Electron affinity and ionisation energy of films that contain antimony

The table lists the electron affinity and ionisation energy of 8 films that contain antimony, calculated with PBE+D3(BJ) in VASP 6.6.1. The calculations were performed on structures relaxed beforehand with PBEsol.

```
crystal            crystal structure   film  electron affinity (eV)  ionisation energy (eV)
Al2BSbAs2(100)                  Imm2  5.8 Å                   5.048                   5.096
AlIn2Sb2P(010)                    Cm  6.6 Å                   4.634                   4.949
Ga2InSb2As(11-20)               P3m1  4.3 Å                   3.747                   4.870
GaInSbAs(11-20)                  R3m  6.5 Å                   4.512                   4.721
Ga2In3SbAs4(100)                Imm2  6.4 Å                   4.576                   4.693
GaAlSb2(11-20)                   R3m  8.7 Å                   4.049                   4.669
Ga2BSb2As(100)                  Imm2  7.9 Å                   4.314                   4.372
SrCdSbF(100)                  P4/nmm  8.9 Å                   2.503                   3.019
```

A higher ionisation energy is, for most entries, accompanied by a larger electron affinity. One exception concerns Ga2InSb2As(11-20) and Ga2In3SbAs4(100). The ionisation energy is higher for Ga2InSb2As(11-20) (4.870 eV) than for Ga2In3SbAs4(100) (4.693 eV), whereas the electron affinity is smaller for Ga2InSb2As(11-20) (3.747 eV) than for Ga2In3SbAs4(100) (4.576 eV). Al2BSbAs2(100) and SrCdSbF(100) mark the two ends of the electron affinity range, at 5.048 eV and 2.503 eV respectively. The 5 crystals that contain arsenic have a mean electron affinity of 4.439 eV, compared with 3.729 eV for the others.